The table below lists the electron affinity, band gap and ionisation energy of 6 films with (010) faces, as calculated with rSCAN in VASP. The geometries were taken from an earlier relaxation with PBEsol.

```json
[
  {"crystal": "CsRbCu2O4(010)", "crystal structure": "Amm2", "film": "10.2 Å", "electron affinity (eV)": 2.95, "band gap (eV)": 0.830, "ionisation energy (eV)": 3.8},
  {"crystal": "CsInTe3(010)", "crystal structure": "P2_1/c", "film": "19.9 Å", "electron affinity (eV)": 3.11, "band gap (eV)": 1.385, "ionisation energy (eV)": 4.5},
  {"crystal": "Ge4SnTe3Se2(010)", "crystal structure": "Cm", "film": "4.1 Å", "electron affinity (eV)": 3.99, "band gap (eV)": 0.777, "ionisation energy (eV)": 4.8},
  {"crystal": "HgPb3Te3Se(010)", "crystal structure": "Amm2", "film": "12.1 Å", "electron affinity (eV)": 3.78, "band gap (eV)": 1.143, "ionisation energy (eV)": 4.9},
  {"crystal": "Li2HfO3(010)", "crystal structure": "C2/c", "film": "8.9 Å", "electron affinity (eV)": 2.11, "band gap (eV)": 3.736, "ionisation energy (eV)": 5.8},
  {"crystal": "TaVO5(010)", "crystal structure": "P2_1/m", "film": "5.6 Å", "electron affinity (eV)": 4.94, "band gap (eV)": 2.346, "ionisation energy (eV)": 7.3}
]
```

A larger band gap tends to go with a higher ionisation energy in this table. An exception is found in CsRbCu2O4(010) and Ge4SnTe3Se2(010): CsRbCu2O4(010) has the larger band gap of the two (0.830 eV against 0.777 eV), yet its ionisation energy is lower than that of Ge4SnTe3Se2(010) (3.8 eV against 4.8 eV). Of the crystals listed, Li2HfO3(010) has the largest band gap, at 3.736 eV, and Ge4SnTe3Se2(010) the smallest, at 0.777 eV.